## Calculated defect formation energy and gap between filled and empty levels of point defects in crystals that contain oxygen

For 19 point defects in crystals that contain oxygen, the defect formation energy and gap between filled and empty levels given here were calculated with PBE, using the unnamed code.

```
crystal     crystal structure                                               defect  defect formation energy (eV)  gap between filled and empty levels (eV)
Ba2TiPbO6                P4mm                    Ti interstitial, cell of 31 atoms                        -2.632                                      1.33
MgZnO2                  P-4m2                  Mg-on-Zn antisite, cell of 64 atoms                        -2.318                                      1.98
NaLiTaNbO6                 R3                    Li interstitial, cell of 41 atoms                        -0.413                                      0.00
InCu7O4                  C2/m    In-on-Cu antisite (site 3 of 4), cell of 24 atoms                         0.063                                      0.19
ScInSi2O7                  C2                    Sc interstitial, cell of 34 atoms                         1.059                                      0.32
GaBO3                    R-3c                    Li interstitial, cell of 41 atoms                         1.676                                      0.00
AlGaGeO5                   Pc    Ge-on-Ga antisite (6-fold site), cell of 32 atoms                         2.315                                      0.00
BiFeO3                    R3c                         Bi vacancy, cell of 29 atoms                         3.377                                      0.00
Mg3Zn5O8                   Cm            O vacancy (site 4 of 6), cell of 31 atoms                         3.746                                      1.78
TaInO4                   P2/c                    Cu interstitial, cell of 25 atoms                         3.812                                      0.00
CaCrO4               I4_1/amd                  Cr-on-Ca antisite, cell of 36 atoms                         4.754                                      0.40
Ba3Nb2ZnO9              P-3m1  O vacancy (next to 1 Nb and 1 Zn), cell of 29 atoms                         5.071                                      1.14
SiO2                     Imma            O vacancy (site 1 of 3), cell of 35 atoms                         5.190                                      5.19
Ti3Se2O4                   C2            O vacancy (site 2 of 3), cell of 26 atoms                         5.895                                      0.65
HfTi3O8                    Pm            O vacancy (site 2 of 8), cell of 23 atoms                         6.138                                      0.12
LaScTa2O8                  Cm            O vacancy (site 4 of 8), cell of 23 atoms                         6.327                                      0.96
InHO2                  Pmn2_1                         In vacancy, cell of 31 atoms                         8.889                                      0.03
Sc3GaO6                   R-3           Sc vacancy (site 1 of 2), cell of 39 atoms                        13.547                                      0.00
Ba2CaMoO6                I4/m                         Mo vacancy, cell of 39 atoms                        17.059                                      0.02
```

For the crystals listed, the gap between filled and empty levels and the defect formation energy appear to be unrelated in any clear way. The defect formation energy is highest for the Mo vacancy in Ba2CaMoO6 and lowest for the Ti interstitial in Ba2TiPbO6, with values of 17.059 eV and -2.632 eV. The energies listed are for neutral defects, where atoms are exchanged with the pure elements.